This entry collects 9 crystals of space group I4/mmm. For each one, the elastic constant C33, elastic constant C11, maximum zone-centre phonon frequency without LO shift and elastic constant C44 were calculated with SevenNet-0, and the runs were done in SevenNet.

<table>
<tr><th>crystal</th><th>C33 (GPa)</th><th>C11 (GPa)</th><th>max. phonon at Γ, no LO shift (cm⁻¹)</th><th>C44 (GPa)</th></tr>
<tr><td>HfRu2Si2</td><td>294</td><td>206.2</td><td>466</td><td>0.3</td></tr>
<tr><td>Ta2CuRh</td><td>258</td><td>200.0</td><td>210</td><td>69.0</td></tr>
<tr><td>Sn4PbTe4Se</td><td>102</td><td>65.1</td><td>117</td><td>10.1</td></tr>
<tr><td>ThRu2Ge2</td><td>199</td><td>201.1</td><td>214</td><td>17.1</td></tr>
<tr><td>Ag5Hg4</td><td>72</td><td>66.9</td><td>102</td><td>4.3</td></tr>
<tr><td>Hf2TiC2O</td><td>505</td><td>378.2</td><td>594</td><td>97.7</td></tr>
<tr><td>Nb2W2C3</td><td>443</td><td>556.1</td><td>585</td><td>48.8</td></tr>
<tr><td>Ba2Hf2SO5</td><td>252</td><td>292.8</td><td>692</td><td>63.7</td></tr>
<tr><td>InCo2Ni</td><td>178</td><td>169.3</td><td>220</td><td>41.2</td></tr>
</table>

The elastic constant C11 mostly follows the maximum zone-centre phonon frequency without LO shift. Crystals whose maximum zone-centre phonon frequency without LO shift is higher generally show a higher elastic constant C11. Compare Ba2Hf2SO5 with Nb2W2C3. The maximum zone-centre phonon frequency without LO shift is 692 cm⁻¹ for Ba2Hf2SO5 and 585 cm⁻¹ for Nb2W2C3, so Ba2Hf2SO5 has the higher maximum zone-centre phonon frequency without LO shift. Even so, its elastic constant C11 is lower: 292.8 GPa against 556.1 GPa.

The maximum zone-centre phonon frequency without LO shift spans a range from 102 cm⁻¹ for Ag5Hg4 up to 692 cm⁻¹ for Ba2Hf2SO5, which mark the lowest and highest values in the set. Among these crystals, 3 contain hafnium. Their mean maximum zone-centre phonon frequency without LO shift is 584 cm⁻¹, while the rest have a mean maximum zone-centre phonon frequency without LO shift of 241 cm⁻¹.